Electron affinity and band gap of selected films with (11-20) faces

Using SIESTA at the vdW-DF-cx level, the electron affinity and band gap were obtained for 13 films with (11-20) faces. They are listed below. Structural relaxation had been carried out beforehand with PBE.

\begin{tabular}{lrrrr}
\hline
crystal & crystal structure & film & electron affinity (eV) & band gap (eV) \\
\hline
Ga2InAs3(11-20) & P3m1 & 4.2 Å & 3.583 & 1.626 \\
AlN(11-20) & wurtzite & 7.8 Å & 2.967 & 2.747 \\
GaInSb2(11-20) & P3m1 & 4.5 Å & 3.585 & 1.397 \\
InCuO2(11-20) & R-3m & 8.4 Å & 4.415 & 0.225 \\
GaInN2(11-20) & R3m & 10.2 Å & 4.586 & 0.658 \\
Al4SiC2(11-20) & R-3m & 3.6 Å & 3.650 & 0.696 \\
CsRbICl(11-20) & R3m & 7.7 Å & 1.190 & 3.585 \\
Sc2Al3N5(11-20) & – & 8 Å, Sc at the surface & 1.190 & 2.297 \\
CdHgSeS(11-20) & P3m1 & 8.6 Å & 4.465 & 1.377 \\
MgZn2Te3(11-20) & P3m1 & 4.4 Å & 2.745 & 2.840 \\
ZnSiN2(11-20) & R3m & 6.1 Å & 4.127 & 1.474 \\
Al3In2N5(11-20) & – & 8 Å, In at the surface & 3.961 & 0.962 \\
BaSrO2(11-20) & R-3m & 9.6 Å & 0.358 & 1.726 \\
\hline
\end{tabular}

Crystals with a larger electron affinity mostly have a smaller band gap. The tendency does not hold for MgZn2Te3(11-20) and BaSrO2(11-20). Although MgZn2Te3(11-20) has the larger electron affinity of the two (2.745 eV, 0.358 eV), its band gap of 2.840 eV is larger than the 1.726 eV of BaSrO2(11-20).

The band gap ranges from 0.225 eV for InCuO2(11-20) to 3.585 eV for CsRbICl(11-20). The mean band gap is 0.974 eV over the 5 crystals that contain indium and 2.093 eV over the remainder.